**Results table: mean nearest-neighbour distance, effective electron mass, band gap and effective hole mass of crystals that contain cadmium**

Below are 9 crystals that contain cadmium with their mean nearest-neighbour distance, effective electron mass, band gap and effective hole mass, as calculated using CP2K 2026.2 with LDA.

```
crystal      structure  mean nearest-neighbour distance (Å)  electron mass (mₑ)  band gap (eV)  hole mass (mₑ)
CdTe          wurtzite                                 2.79                 0.1            0.7             0.2
Zn2CdHgSeS3         Pm                                 2.38                 0.1            0.4             0.2
Zn3Cd2Te5          R3m                                 2.65                 0.1            0.8             0.2
Cd6SeS5           P3m1                                 2.52                 0.1            0.6             0.3
MgCdSeS             Cm                                 2.50                 0.1            1.4             0.4
MgZnCdS3        C222_1                                 2.39                 0.2            1.8             0.4
CdHgI4           P-4m2                                 2.79                 0.2            1.4             0.5
ZnCd2Br4F2        Pmmm                                 2.31                 0.3            1.5             1.0
Cd4Pb4SeS7          Cm                                 2.59                 0.9            1.2             0.5
```

Crystals with a larger effective hole mass mostly have a larger band gap as well, though not in every case. One exception: Cd6SeS5 has the larger effective hole mass (0.3 mₑ against 0.2 mₑ for Zn3Cd2Te5), yet its band gap (0.6 eV) is smaller than that of Zn3Cd2Te5 (0.8 eV). The same break in the pattern appears for CdHgI4 and MgZnCdS3. CdHgI4's effective hole mass is larger, at 0.5 mₑ against 0.4 mₑ, whereas CdHgI4's band gap is smaller, at 1.4 eV against 1.8 eV. Band gap ranges from 0.4 eV for Zn2CdHgSeS3 up to 1.8 eV for MgZnCdS3. As a rule, LDA gives band gaps below the measured ones.